**Crystals of space group P-6m2: maximum zone-centre phonon frequency without LO shift and mean nearest-neighbour distance**

Calculated values of maximum zone-centre phonon frequency without LO shift and mean nearest-neighbour distance for 11 crystals of space group P-6m2 follow. All runs used PET-MAD-S 1.6+D3(BJ) in UPET. Whether every crystal listed can be made is not settled by these calculations. Some are known only on paper.

```json
[
  {"crystal": "BaScGeH", "max. phonon at Γ, no LO shift (cm⁻¹)": 844, "mean nearest-neighbour distance (Å)": 2.534},
  {"crystal": "WMoSe4", "max. phonon at Γ, no LO shift (cm⁻¹)": 355, "mean nearest-neighbour distance (Å)": 2.527},
  {"crystal": "InS", "max. phonon at Γ, no LO shift (cm⁻¹)": 304, "mean nearest-neighbour distance (Å)": 2.521},
  {"crystal": "GaInSeS", "max. phonon at Γ, no LO shift (cm⁻¹)": 327, "mean nearest-neighbour distance (Å)": 2.497},
  {"crystal": "WSeS", "max. phonon at Γ, no LO shift (cm⁻¹)": 426, "mean nearest-neighbour distance (Å)": 2.468},
  {"crystal": "WMoS4", "max. phonon at Γ, no LO shift (cm⁻¹)": 442, "mean nearest-neighbour distance (Å)": 2.406},
  {"crystal": "Al2SeS", "max. phonon at Γ, no LO shift (cm⁻¹)": 459, "mean nearest-neighbour distance (Å)": 2.378},
  {"crystal": "BeAl2P2S", "max. phonon at Γ, no LO shift (cm⁻¹)": 898, "mean nearest-neighbour distance (Å)": 2.234},
  {"crystal": "GaBN2", "max. phonon at Γ, no LO shift (cm⁻¹)": 1079, "mean nearest-neighbour distance (Å)": 1.686},
  {"crystal": "AlBN2", "max. phonon at Γ, no LO shift (cm⁻¹)": 1255, "mean nearest-neighbour distance (Å)": 1.652},
  {"crystal": "B4PN3", "max. phonon at Γ, no LO shift (cm⁻¹)": 1695, "mean nearest-neighbour distance (Å)": 1.572}
]
```

The highest maximum zone-centre phonon frequency without LO shift belongs to B4PN3, the lowest to InS. Mean nearest-neighbour distance and maximum zone-centre phonon frequency without LO shift mostly move in opposite directions here. One exception: BaScGeH has a larger mean nearest-neighbour distance than GaInSeS (2.534 Å against 2.497 Å), while its maximum zone-centre phonon frequency without LO shift is higher (844 cm⁻¹ against 327 cm⁻¹). Averaged over the 3 crystals that contain boron, the maximum zone-centre phonon frequency without LO shift is 1343 cm⁻¹. The remaining crystals average 507 cm⁻¹.